## Calculated formation energy, mean nearest-neighbour distance and density for crystals that contain tin

We calculated the formation energy, mean nearest-neighbour distance and density for 18 crystals that contain tin, using PBEsol in the unnamed code, and collected the results in the table that follows.

```
crystal	structure	formation energy (eV/atom)	mean nearest-neighbour distance (Å)	density (g/cm³)
HgSnPb2Te4	P4/mmm	-0.2473	3.14	8.2
ThPtSn	half-Heusler	-1.0608	2.92	11.9
Nb4Sn3	I4/mmm	-0.1855	2.91	9.0
Al3Cu2Sn	Fmm2	-0.0977	2.58	5.7
Si3GeSnC3	R3m	0.3004	1.95	4.7
Cu3Sn	Pmmn	-0.0177	2.60	9.3
Ba3ZrSn2O9	P4/mmm	-2.6701	2.23	6.9
Sn5PbSe2S4	Amm2	-0.4625	2.86	6.0
MoSnO5	Pmc2_1	-1.6196	1.84	4.3
Ge4Sn	C2/m	0.0295	2.49	5.4
SiGe3Sn4	Pm	0.0486	2.53	5.3
ZnAg2SnSe3S	Cm	-0.3214	2.43	5.6
Cu2SnS3	Imm2	-0.3745	2.30	4.8
Cr6GeSn	P-6m2	0.1739	2.46	8.2
In3Ag3SnSb	Pmm2	0.0683	2.90	8.2
InCuSn2	P4/mmm	0.1970	3.15	7.8
SiGe4Sn2Pb	Pm	0.1572	2.55	5.8
CaSn3	Cu3Au type	-0.4564	3.32	6.4
```

Knowing the mean nearest-neighbour distance of a crystal here doesn't tell you much about its formation energy, since the two aren't related in any obvious way.